Calculation record: maximum atomic spin moment and gap between filled and empty levels of point defects in crystals that contain bromine

The table lists the calculated maximum atomic spin moment and gap between filled and empty levels of 6 point defects in crystals that contain bromine. All values were obtained with HSE06@PBE in GPAW. The structures used here come from a prior relaxation with r2SCAN+D3(BJ).

```
crystal	crystal structure	defect	max. spin moment of an atom (μB)	gap between filled and empty levels (eV)
BeBr2	Ibam	5% Se	0.35	2.060
BrF3	Cmc2_1	25% Te	0.39	1.845
H6C6Br3N	P2_1/m	S-doped, cell of 32 atoms	0.30	1.393
BiSBr	Pnma	S-on-Br antisite, cell of 24 atoms	0.38	1.104
SbBr3	R-3	Sn-doped, cell of 32 atoms	0.21	0.851
BiBr3	C2/m	Sn-doped, cell of 32 atoms	0.21	0.753
```

Crystals with a larger maximum atomic spin moment tend to have a larger gap between filled and empty levels. BrF3 with 25% Te and BeBr2 with 5% Se depart from this tendency. The maximum atomic spin moment of BrF3 with 25% Te is larger (0.39 μB against 0.35 μB), but its gap between filled and empty levels is smaller (1.845 eV against 2.060 eV).